This table holds the band gaps that I calculated for 11 crystals of four elements. The calculations were done with r2SCAN0 in VASP. I took the crystal structures from a previous relaxation with LDA. The mean atomic mass is given by the formula and was not part of the calculations.

| crystal | structure | mean atomic mass (u) | band gap (eV) |
|---|---|---|---|
| LiLa4AgO8 | Cmmm | 57.0 | 3.58 |
| TiSnPb2O6 | P4mm | 67.7 | 3.92 |
| ZrTiPb2O6 | P4mm | 64.9 | 3.93 |
| Li2TaVO6 | C2/m | 34.2 | 4.08 |
| HfTiPb2O6 | Pmm2 | 73.7 | 4.50 |
| ZrTiPb2O6 | I4mm | 64.9 | 4.70 |
| Ba2ZrTiO6 | Fm-3m | 51.0 | 5.06 |
| La2ScAlO6 | P4/mmm | 44.6 | 5.47 |
| Li2TaNbO6 | C2/m | 38.4 | 6.26 |
| MgScGaO4 | R3m | 29.0 | 6.29 |
| Mg2GeSnO6 | R3 | 33.6 | 6.41 |

The largest value of band gap in this set, 6.41 eV, is that of Mg2GeSnO6. The smallest, 3.58 eV, is that of LiLa4AgO8. In most cases a larger band gap goes along with a lower mean atomic mass. This does not hold for HfTiPb2O6 and LiLa4AgO8. Although HfTiPb2O6 has the larger band gap (4.50 eV against 3.58 eV), its mean atomic mass of 73.7 u is higher than that of LiLa4AgO8, 57.0 u. Comparing Ba2ZrTiO6 with Li2TaVO6 gives another exception. Ba2ZrTiO6 has the larger band gap, 5.06 eV compared with 4.08 eV. Its mean atomic mass, however, is higher, with 51.0 u for Ba2ZrTiO6 and 34.2 u for Li2TaVO6. Among the entries, 4 crystals contain lead. Their mean band gap comes to 4.26 eV, while the remaining crystals give 5.31 eV.

Calculations of this kind say nothing about whether each of these crystals can be made, and some exist only on paper.